Table of formation energy, density, minimum optical phonon frequency and volume per atom: crystals of space group Pmmm

Calculated with PET-OMAD-S in UPET, the formation energy, density, minimum optical phonon frequency and volume per atom of 9 crystals of space group Pmmm are collected in the table below.

| crystal | formation energy (eV/atom) | density (g/cm³) | min. optical phonon at Γ (cm⁻¹) | volume per atom (Å³) |
|---|---|---|---|---|
| ZrTiH2 | -0.43 | 5.204 | 162.03 | 11.256 |
| Al5Ru | -0.23 | 4.389 | 126.06 | 14.881 |
| Ti2NbAl12Mo | -0.38 | 4.117 | 138.47 | 15.337 |
| Ta4Si3Ge | -0.25 | 11.672 | -98.46 | 15.662 |
| HfNb3Si4 | -0.44 | 7.442 | -62.57 | 15.885 |
| Zr2TiTaSi4 | -0.53 | 6.728 | -56.62 | 16.155 |
| Hf2NbWGe8 | -0.30 | 10.277 | 92.88 | 16.356 |
| ZrNbSiGe | -0.48 | 6.947 | -52.32 | 17.020 |
| ZrTaSiGe | -0.42 | 9.088 | -66.00 | 17.033 |

As the density increases, the minimum optical phonon frequency mostly decreases. Hf2NbWGe8 and HfNb3Si4 run against this tendency: Hf2NbWGe8 has the higher density (10.277 g/cm³ against 7.442 g/cm³), yet its minimum optical phonon frequency is higher, 92.88 cm⁻¹ against -62.57 cm⁻¹. For the rest of the table the mean minimum optical phonon frequency is 129.86 cm⁻¹, compared with -67.19 cm⁻¹ for the 5 crystals that contain silicon. At 162.03 cm⁻¹, the minimum optical phonon frequency of ZrTiH2 is the highest in the set, and at -98.46 cm⁻¹, that of Ta4Si3Ge is the lowest. The table reports imaginary phonon frequencies as negative numbers. Where one appears, the structure is not stable in this form.